# Calculated gap between filled and empty levels and maximum atomic spin moment for point defects in crystals that contain potassium

I used VASP with HSE06 to calculate the gap between filled and empty levels and maximum atomic spin moment of the 7 point defects in crystals that contain potassium in this table. I did not relax the structures with the method used for these numbers. They were relaxed with PBEsol first.

| crystal | crystal structure | defect | gap between filled and empty levels (eV) | max. spin moment of an atom (μB) |
|---|---|---|---|---|
| K5CuSb2 | R-3m | Sn-doped, +1.2% biaxial strain in the (0001) plane, cell of 32 atoms | 0.523 | 0.236 |
| K4ZnP2 | R-3m | Se-doped, cell of 28 atoms | 0.000 | 0.017 |
| K2BrCl | P4/mmm | Li interstitial, cell of 33 atoms | 0.000 | 0.005 |
| RbKH2 | P4/mmm | 25% O | 0.024 | 0.685 |
| K2V2MnO7 | P-42_1m | Zr-doped, cell of 24 atoms | 1.649 | 4.394 |
| K4ZnAsP | R3m | Al-doped, cell of 28 atoms | 0.000 | 0.024 |
| KLiTe | P4/nmm | 12.5% Co, +1.5% biaxial strain in the (001) plane | 1.170 | 1.913 |

As a rule in this table, a larger maximum atomic spin moment goes together with a larger gap between filled and empty levels. An exception is RbKH2 with 25% O: its maximum atomic spin moment is larger than that of Sn-doped K5CuSb2 (0.685 μB against 0.236 μB), yet its gap between filled and empty levels is smaller (0.024 eV against 0.523 eV). Of all entries, Zr-doped K2V2MnO7 comes out with the largest maximum atomic spin moment (4.394 μB). The smallest maximum atomic spin moment is that of the Li interstitial in K2BrCl, at 0.005 μB.